For 13 crystals of space group R-3m, the Poisson's ratios were calculated with PET-MAD-S 1.6 in UPET. The values are collected in the following table. The mean atomic mass follows from the chemical formula, so it does not depend on the calculations.

| crystal | Poisson's ratio | mean atomic mass (u) |
|---|---|---|
| MgZn3C4N8 | 0.3465 | 24 |
| V2SiC | 0.2508 | 35 |
| AlCd | 0.3677 | 70 |
| Ta2Nb2MoC5 | 0.2881 | 70 |
| GaAs | 0.2500 | 72 |
| Hf3PtS8 | 0.2546 | 82 |
| Zn6Sb3As | 0.3741 | 83 |
| NbMo3 | 0.2889 | 95 |
| Hf5C2N3 | 0.2150 | 96 |
| Hf5CN4 | 0.2380 | 96 |
| CuAuSn | 0.4074 | 126 |
| CsLaTe2 | 0.2432 | 132 |
| Lu2Y | 0.3255 | 146 |

Here the mean atomic mass varies without clear regard to the Poisson's ratio. With 0.4074, the Poisson's ratio of CuAuSn is the highest in the table. That of Hf5C2N3, 0.2150, is the lowest.